## Films that contain titanium: surface energy, work function and density of states near the Fermi level

The table covers 8 films that contain titanium. Their surface energy, work function and density of states near the Fermi level were obtained from calculations with PBEsol in Quantum ESPRESSO 7.5.

| crystal | crystal structure | film | surface energy (J/m²) | work function (eV) | DOS within 0.2 eV of the Fermi level (states/eV per atom) |
|---|---|---|---|---|---|
| Ti2Ga(10-10) | P6_3/mmc | 15.5 Å | 2.345 | 3.9 | 1.41 |
| Ti2N(110) | I4_1/amd | 7.3 Å | 3.027 | 3.4 | 0.89 |
| TiAl3Cu(11-20) | P3m1 | 4.2 Å | 1.417 | 4.2 | 0.77 |
| TiSiGe(001) | C2/c | 10.8 Å | 1.916 | 4.0 | 0.64 |
| TiN(110) | rock salt | 6.0 Å | 3.051 | 3.3 | 0.52 |
| Hf5TiC6(100) | C2/m | 4.8 Å | 3.948 | 3.7 | 0.45 |
| TiO(010) | C2/m | 6.2 Å | 1.362 | 2.9 | 0.41 |
| Ti4VCN4(001) | Immm | 14.9 Å | 2.996 | 3.4 | 0.40 |

Work function and surface energy show no consistent trend with respect to each other here.